### Computed maximum atomic spin moment and degree of spin polarisation near the Fermi level for a set of crystals that contain cobalt

For 14 crystals that contain cobalt, the maximum atomic spin moment and degree of spin polarisation near the Fermi level were computed with RPBE. The program used was SIESTA. The table summarises the results. The crystal structures used here had previously been relaxed with PBE. Only the mean atomic mass is not a calculated quantity here, as it follows from the formula.

```
crystal              max. spin moment of an atom (μB)  degree of spin polarisation (%)  mean atomic mass (u)
Al2CoPt (P4/mmm)                                0.777                               25                    77
CoPt (CsCl type)                                2.009                               88                   127
Al4Fe2CoRh (P4/mmm)                             0.792                               67                    48
Ti3CoRuMo (P4mm)                                0.618                                4                    67
Al4CoCu2Rh (P4/mmm)                             0.552                               19                    50
CoAg3 (P-6m2)                                   1.871                               59                    96
Al4CoRhIr2 (P4/mmm)                             0.604                               39                    82
FeCo2Ni2 (I4/mmm)                               2.655                               71                    58
Ga2Fe3Co3Ir2 (P4mm)                             3.044                               29                    87
FeCoNi3Pt3 (P-4m2)                              3.124                               72                   110
CoPd (P3m1)                                     2.012                               67                    83
In2Co (I4/mmm)                                  0.829                               19                    96
Co2Pd (CdI2 type)                               1.806                               64                    75
CoPt (P4/mmm)                                   1.917                               67                   127
```

The maximum atomic spin moment ranges from 0.552 μB for Al4CoCu2Rh to 3.124 μB for FeCoNi3Pt3. When we compare degree of spin polarisation near the Fermi level and maximum atomic spin moment, we find that the two tend to rise together: a higher degree of spin polarisation near the Fermi level mostly goes with a larger maximum atomic spin moment. The tendency does not hold for every pair. Compare Al4Fe2CoRh and Ga2Fe3Co3Ir2: Al4Fe2CoRh has the higher degree of spin polarisation near the Fermi level (67 % against 29 %), while its maximum atomic spin moment is smaller (0.792 μB against 3.044 μB). Al4CoRhIr2 and In2Co likewise do not follow the pattern. Of the two, Al4CoRhIr2 has the higher degree of spin polarisation near the Fermi level (39 %, compared with 19 % for In2Co). Its maximum atomic spin moment, however, is smaller, with 0.604 μB for Al4CoRhIr2 and 0.829 μB for In2Co. If we separate the 4 crystals that contain aluminium from the rest, we find an average maximum atomic spin moment of 0.681 μB for this group and 1.988 μB for the remaining crystals.